# Calculated refractive index and band gap of crystals that contain phosphorus

In the table, 9 crystals that contain phosphorus are listed together with their refractive index and band gap, obtained from r2SCAN+D4 calculations performed in the unnamed code.

```
crystal,long-wavelength refractive index,band gap (eV)
RbPF6 (R-3),1.4,8.664
SiBPN4 (R3),1.9,4.806
Zn2GaPN4 (I-4),2.3,2.945
Al4GaAsP4 (R3m),2.8,1.721
AlGa3As2P2 (Cm),3.1,1.716
Al4AsP3 (Amm2),2.7,1.663
Li4PH (I4_1/a),2.4,1.567
Ga2BP3 (Imm2),3.1,1.028
GaP (R-3m),3.3,1.012
```

The lowest refractive index was calculated for RbPF6, 1.4, whereas GaP reaches the highest refractive index in the set, 3.3. When the crystals are compared in pairs, the one with the higher refractive index usually has the smaller band gap. A counterexample is Al4GaAsP4, whose refractive index (2.8) is higher than that of Li4PH (2.4) but whose band gap (1.721 eV) is larger than the value for Li4PH (1.567 eV). For the subset of 5 crystals that contain gallium, the average refractive index amounts to 2.9, whereas the other crystals average 2.1.